### Computed density and lattice parameter c for crystals with the rutile structure

The density and lattice parameter c of 6 crystals with the rutile structure were computed with PET-OMAD-S in UPET. The table collects the results.

```
crystal,density (g/cm³),c (Å)
PbCl2,4.70,4.3857
CdF2,5.43,3.5094
PdF2,5.96,3.4442
GeTe2,6.08,4.0525
GeO2,6.15,2.8839
Zr2N,6.94,3.2742
```

The density tends to fall as the lattice parameter c rises. GeTe2 and CdF2 go against this tendency. The lattice parameter c of GeTe2 is larger (4.0525 Å against 3.5094 Å), yet its density is higher (6.08 g/cm³ against 5.43 g/cm³). Of all entries, Zr2N has the highest density (6.94 g/cm³). PbCl2 has the lowest (4.70 g/cm³).